Computed band gap, formation energy and c-axis lattice thermal conductivity at 300 K of crystals that contain scandium

For 15 crystals that contain scandium, the table reports the band gap, formation energy and c-axis lattice thermal conductivity at 300 K. These are calculated values: VASP was used with PBEsol throughout. Unlike the other columns, the mean atomic mass was not calculated but taken from the formula of each crystal.

| crystal | band gap (eV) | formation energy (eV/atom) | c-axis lattice thermal conductivity at 300 K (W/(m K)) | mean atomic mass (u) |
|---|---|---|---|---|
| ScBO3 (R-3c) | 4.231 | -3.110 | 14.07 | 21 |
| ScAlGa2N4 (P-42m) | 2.521 | -1.046 | 52.87 | 33 |
| ScAlGa2N4 (P-4m2) | 2.228 | -1.059 | 30.22 | 33 |
| ScAl2InN4 (I-4) | 2.536 | -1.150 | 34.22 | 34 |
| ScInO3 (R32) | 2.837 | -2.622 | 9.38 | 42 |
| Y2ScGaN4 (R3m) | 0.493 | -1.428 | 2.14 | 44 |
| ScGaIn2O6 (P-6m2) | 1.832 | -2.203 | 10.50 | 44 |
| LaScO3 (P-6m2) | 1.468 | -3.293 | 11.97 | 46 |
| ScInN2 (I4_1/amd) | 1.528 | -0.919 | 11.40 | 47 |
| RbScS2 (R-3m) | 1.612 | -1.770 | 3.55 | 49 |
| ScGaIn2N4 (R3m) | 1.243 | -0.460 | 3.02 | 50 |
| YScIn2N4 (R3m) | 1.039 | -0.904 | 4.90 | 52 |
| ScAlAs2 (P3m1) | 1.456 | -0.568 | 3.37 | 55 |
| ScBSe3 (R-3c) | 0.825 | -0.761 | 2.71 | 59 |
| LuScInN3 (I4mm) | 0.351 | -1.259 | 6.88 | 63 |

The highest c-axis lattice thermal conductivity at 300 K in the table belongs to ScAlGa2N4 (P-42m), at 52.87 W/(m K). The lowest belongs to Y2ScGaN4, at 2.14 W/(m K). Crystals with a larger band gap mostly have a higher c-axis lattice thermal conductivity at 300 K as well, though not in every case.

ScGaIn2N4 and LuScInN3 go against this tendency. The band gap of ScGaIn2N4 (1.243 eV) is larger than that of LuScInN3 (0.351 eV), yet its c-axis lattice thermal conductivity at 300 K (3.02 W/(m K)) is lower than the c-axis lattice thermal conductivity at 300 K of LuScInN3 (6.88 W/(m K)). The 4 crystals that contain aluminium have a mean c-axis lattice thermal conductivity at 300 K of 30.17 W/(m K), and the others one of 7.32 W/(m K). With PBEsol, calculated band gaps tend to be smaller than the measured values.